# Calculated band gaps of crystals of space group Pmm2 that contain oxygen

Using VASP 6.6.1 at the PBEsol level, I obtained the band gaps for 17 crystals of space group Pmm2 that contain oxygen, as tabulated below. The structures used here had been relaxed beforehand with PBE, a different method. I list the mean atomic mass for reference. It follows from the chemical formula rather than from the calculations.

```
crystal     band gap (eV)  mean atomic mass (u)
Si3SnO8             3.032                  27.6
SrCaTi2O6           1.974                  31.9
Zr3SiO8             2.688                  35.8
LiAlSn2O6           0.000                  36.7
Zr3TiO8             2.573                  37.5
Ba2SrTi3O9          1.774                  43.3
MgSnO2              1.524                  43.8
ZrHf2GeO8           0.951                  54.1
ZrHf2NbO8           0.000                  55.8
SrZr2PbO6           3.249                  57.3
SrSn2PbO6           0.833                  62.8
NbAlPb2O6           1.810                  63.0
ZrTi2Pb3O9          2.152                  63.5
BaSrSnPbO6          0.000                  64.7
ZrTiPb2O6           2.324                  64.9
BaSrHfPbO6          1.340                  70.7
ZrSnPb2O6           2.136                  72.0
```

In these data, knowing the band gap of a crystal says little about its mean atomic mass. I find a mean band gap of 0.764 eV for the 3 crystals that contain hafnium, and of 1.862 eV for all others.